Using VASP at the SOGGA level, we obtained the formation energy, mean nearest-neighbour distance and density of 8 crystals that contain iridium, as listed below.

| crystal | formation energy (eV/atom) | mean nearest-neighbour distance (Å) | density (g/cm³) |
|---|---|---|---|
| TaIr5 (C2/m) | -0.350 | 2.71 | 21.9 |
| TiIr3 (Cu3Au type) | -0.724 | 2.70 | 18.6 |
| Ir3Ru3W2 (P-6m2) | -0.283 | 2.68 | 18.6 |
| VIr3 (Cu3Au type) | -0.494 | 2.68 | 19.2 |
| V2Ir3Ru3 (R-3m) | -0.316 | 2.66 | 15.3 |
| Ti2Co3PtIr2 (C2/m) | -0.512 | 2.60 | 13.9 |
| Al4GaIr5 (P4/mmm) | -0.818 | 2.59 | 14.2 |
| Al4CoNi2Ir (Pmmm) | -0.705 | 2.48 | 8.2 |

Crystals with a higher density tend to have a larger mean nearest-neighbour distance as well. Exceptions do occur. VIr3 has a higher density than TiIr3 (19.2 g/cm³ against 18.6 g/cm³), yet its mean nearest-neighbour distance is smaller (2.68 Å against 2.70 Å). TaIr5 shows the highest density in the set, 21.9 g/cm³, and Al4CoNi2Ir the lowest, 8.2 g/cm³.